We calculated the maximum atomic spin moment and gap between filled and empty levels of 13 point defects in crystals that contain hydrogen with rev-vdW-DF2, using VASP. The table shows the results.

| crystal | crystal structure | defect | max. spin moment of an atom (μB) | gap between filled and empty levels (eV) |
|---|---|---|---|---|
| ScHO2 | Cmc2_1 | 12.5% N | 0.54 | 0.534 |
| PbHClO | Pnma | Sb-doped, cell of 32 atoms | 0.33 | 0.523 |
| H6C6Br3N | P2_1/m | S-doped, cell of 32 atoms | 0.33 | 0.407 |
| SnH4N2F2 | C2/m | Sn vacancy, cell of 35 atoms | 0.57 | 0.293 |
| LiHO | P4/nmm | Mn-doped, cell of 48 atoms | 3.79 | 0.258 |
| Mg2H2O3 | P-3m1 | N-doped, cell of 28 atoms | 0.54 | 0.173 |
| As3H5O10 | P-1 | H vacancy (site 1 of 3), cell of 35 atoms | 0.50 | 0.164 |
| MnH2O2 | C2/m | Bi-doped, cell of 30 atoms | 4.47 | 0.100 |
| NiH2O2 | P-3m1 | 16.7% N, +0.75% biaxial strain in the (0001) plane | 1.32 | 0.000 |
| AlHO2 | Cmc2_1 | Al vacancy, cell of 31 atoms | 0.38 | 0.000 |
| ZnCdH4O4 | P2/m | H vacancy (site 2 of 2), cell of 29 atoms | 0.29 | 0.000 |
| Mg3H4O5 | P-3m1 | Bi-doped, cell of 48 atoms | 0.28 | 0.000 |
| CdH2O2 | P-3m1 | H vacancy, cell of 29 atoms | 0.35 | 0.000 |

The maximum atomic spin moment does not follow the gap between filled and empty levels in any clear way for these crystals.